Density and formation energy of crystals of space group C2/m

For 9 crystals of space group C2/m, the table gives density and formation energy as calculated with RPBE in SIESTA.

```
crystal     density (g/cm³)  formation energy (eV/atom)
Pd3Bi2Se2              9.04                       -0.35
Pd3BiSbSe2             8.42                       -0.35
HfTi2N3                8.23                       -1.73
Pd3Sb2Se2              7.68                       -0.33
Pb2BiPS6               5.70                       -0.19
Pb2BiAsS6              5.62                       -0.18
Pb2BiSbS6              5.61                       -0.27
LiCo2CuO4              5.11                       -0.96
Mg3ZnO4                4.13                       -2.30
```

No clear link between formation energy and density appears in these data. Of all entries, Pd3Bi2Se2 has the highest density (9.04 g/cm³) and Mg3ZnO4 the lowest (4.13 g/cm³). In the series Pb2BiPS6 5.70 g/cm³, Pb2BiAsS6 5.62 g/cm³, Pb2BiSbS6 5.61 g/cm³, one element moves down its group and the density falls at each step.